Films with (100) faces: band gap, ionisation energy, surface energy and mean nearest-neighbour distance

For 11 films with (100) faces, we calculated the band gap, ionisation energy, surface energy and mean nearest-neighbour distance. The calculations used r2SCAN and were carried out in the unnamed code.

| crystal | crystal structure | film | band gap (eV) | ionisation energy (eV) | surface energy (J/m²) | mean nearest-neighbour distance (Å) |
|---|---|---|---|---|---|---|
| HfO2(100) | P2_1/c | 15.1 Å | 4.2 | 7.534 | 1.9 | 2.0455 |
| ZrHf3O8(100) | Cmmm | 10.3 Å | 3.1 | 7.206 | 1.3 | 2.0181 |
| ZrO2(100) | P4_2/nmc | 10.9 Å | 4.0 | 6.088 | 1.3 | 2.0346 |
| SrBiClO2(100) | Cmcm | 8.5 Å | 2.1 | 5.987 | 1.0 | 2.3899 |
| Mg2AlAgS4(100) | I-42m | 8.5 Å | 2.0 | 6.484 | 1.0 | 2.2931 |
| TiO2(100) | P4_2/mnm | 9.2 Å | 2.8 | 8.012 | 0.9 | 1.8446 |
| LiInO2(100) | I4_1/amd | 8.7 Å | 2.4 | 5.670 | 0.9 | 2.1323 |
| Mg2ZnCd2S5(100) | Imm2 | 8.0 Å | 2.7 | 6.357 | 0.5 | 2.3917 |
| Sr5TeSe4(100) | I4/m | 9.9 Å | 2.6 | 4.590 | 0.5 | 3.0372 |
| CuAsS(100) | Pnma | 11.3 Å | 0.3 | 4.433 | 0.5 | 2.2472 |
| MgCdHg3S5(100) | Imm2 | 8.3 Å | 1.4 | 6.003 | 0.4 | 2.4663 |

At the top of the band gap scale sits HfO2(100), with 4.2 eV. At the bottom sits CuAsS(100), with 0.3 eV. In most cases, the crystals with the higher surface energy also show the larger band gap. The tendency does not hold for Mg2AlAgS4(100) and Mg2ZnCd2S5(100). Of the two, Mg2AlAgS4(100) has the higher surface energy, at 1.0 J/m² compared with 0.5 J/m². But its band gap of 2.0 eV is smaller than the 2.7 eV of Mg2ZnCd2S5(100).